Longitudinal speed of sound, shear modulus and bulk modulus computed for crystals of three elements

The table below lists the longitudinal speed of sound, shear modulus and bulk modulus of 13 crystals of three elements, all calculated with SevenNet-l3i5 in SevenNet 0.13.0.

```
crystal    structure  longitudinal speed of sound (km/s)  shear modulus (GPa)  bulk modulus (GPa)
TiNbN2          Pmm2                                8.08                146.2                 239
Sc3AlN4           Pm                                7.91                 58.1                 144
YNbO4         P2_1/c                                7.31                 75.9                 166
NbW2C3            Cm                                6.43                168.8                 301
Cr2Mo2C3        C2/m                                5.54                 66.8                 133
AlCuRu2        I-4m2                                5.31                 33.5                 207
MnCo9Pt2       P-3m1                                5.14                 91.5                 184
Ti2Co3Ir3       R-3m                                5.05                 78.8                 231
La2Hf2O7      Cmc2_1                                4.96                 55.9                 113
MgSiAs2       Pna2_1                                4.92                 19.6                  58
NaCuF2        P4/mmm                                4.37                 14.1                  63
MgZn2Se3        P3m1                                4.11                 17.6                  50
PdPtTe4         C2/m                                2.82                 17.8                  46
```

The longitudinal speed of sound and the bulk modulus mostly move together in this table, with a higher longitudinal speed of sound usually meaning a higher bulk modulus. The tendency does not hold for Sc3AlN4 and Ti2Co3Ir3. Although Sc3AlN4 has a higher longitudinal speed of sound (7.91 km/s against 5.05 km/s), its bulk modulus (144 GPa) is lower than that of Ti2Co3Ir3 (231 GPa). Among the 3 crystals that contain niobium, the longitudinal speed of sound averages 7.27 km/s, while the other crystals average 5.01 km/s. Ti2Co3Ir3 and La2Hf2O7 have nearly the same longitudinal speed of sound (5.05 km/s and 4.96 km/s), but their bulk modulus differs clearly: 231 GPa against 113 GPa.